The density and volume per atom of 12 crystals that contain carbon were obtained from PBEsol calculations performed with Quantum ESPRESSO 7.5 and are collected in the table.

| crystal | structure | density (g/cm³) | volume per atom (Å³) |
|---|---|---|---|
| Ge11C | P3m1 | 5.34 | 21.007 |
| NbMoSiC | Pmm2 | 7.36 | 12.916 |
| TiAlMoC | P-6m2 | 5.75 | 13.190 |
| Ti4Al2CN | P-3m1 | 4.26 | 13.239 |
| Mn5C2 | C2/c | 8.15 | 8.690 |
| Si5C3 | P-43m | 2.94 | 12.452 |
| SiPbC2 | P-4m2 | 7.82 | 13.758 |
| VWBC | Amm2 | 11.60 | 9.222 |
| Al2CS | P-4m2 | 2.68 | 15.174 |
| WSiC2 | Pmc2_1 | 8.97 | 10.923 |
| Zr4MoC5 | R-3m | 7.14 | 12.115 |
| CaC2 | P-1 | 2.30 | 15.408 |

Crystals with a higher density tend to have a smaller volume per atom. Not every pair fits. For SiPbC2 the density is 7.82 g/cm³ and the volume per atom is 13.758 Å³. For Si5C3 they are 2.94 g/cm³ and 12.452 Å³. The volume per atom of SiPbC2 is larger, although its density is higher. For SiPbC2, the volume per atom is larger than for Si5C3, yet the density is higher. This follows from the heavier atoms of SiPbC2, with a mean atomic mass of 64.8 u against 22.1 u. Since density equals mean atomic mass divided by volume per atom, the larger volume is more than compensated. For Ge11C relative to Al2CS, too, the tendency is not observed. With 5.34 g/cm³ against 2.68 g/cm³, the density of Ge11C is higher, whereas its volume per atom of 21.007 Å³ is larger than the value of 15.174 Å³ found for Al2CS. That Ge11C is denser than Al2CS while occupying more volume per atom is accounted for by the mean atomic mass alone. It is 67.6 u for Ge11C and 24.5 u for Al2CS, and density is this mass divided by the volume per atom.